For 17 crystals that contain nitrogen, the table reports band gaps as obtained from calculations with HSE06@PBE. These calculations were carried out in GPAW 26.7.0. All calculations start from structures that had been relaxed with r2SCAN. The mean atomic mass is not a calculated result. It follows directly from the chemical formula.

| crystal | structure | band gap (eV) | mean atomic mass (u) |
|---|---|---|---|
| In5BN6 | R3 | 1.052 | 56 |
| MgGeN2 | P3m1 | 1.496 | 31 |
| Al3In5N8 | P3m1 | 1.527 | 48 |
| NaSnN | P6_3mc | 1.662 | 52 |
| Ga2InN3 | I-4m2 | 1.762 | 49 |
| Ga3InN4 | P3m1 | 1.796 | 48 |
| InB5N6 | Cm | 1.882 | 21 |
| Al2InBN4 | P3m1 | 2.426 | 29 |
| SiGe3Sn2N8 | Pm | 2.787 | 43 |
| Si3Sn3N8 | R3 | 2.789 | 39 |
| HfSi3Ge2N8 | C2 | 3.436 | 37 |
| Si3Ge2SnN8 | C2 | 3.789 | 33 |
| Al2GaN3 | P-3m1 | 4.215 | 28 |
| Ca2H3NO6 | P-62m | 4.910 | 16 |
| Al2BN3 | P6_3mc | 5.710 | 18 |
| Si3N4 | P31c | 6.173 | 20 |
| BeSiN2 | Pna2_1 | 6.558 | 16 |

The data show a tendency for the band gap and the mean atomic mass to move in opposite directions. A crystal with a larger band gap mostly has a lower mean atomic mass. A counterexample is found in Ga3InN4 and MgGeN2. With 1.796 eV against 1.496 eV, Ga3InN4 has the larger band gap. With 48 u against 31 u, its mean atomic mass is still higher than that of MgGeN2. The 6 crystals that contain indium have a mean band gap of 1.741 eV. The remaining crystals average 3.957 eV.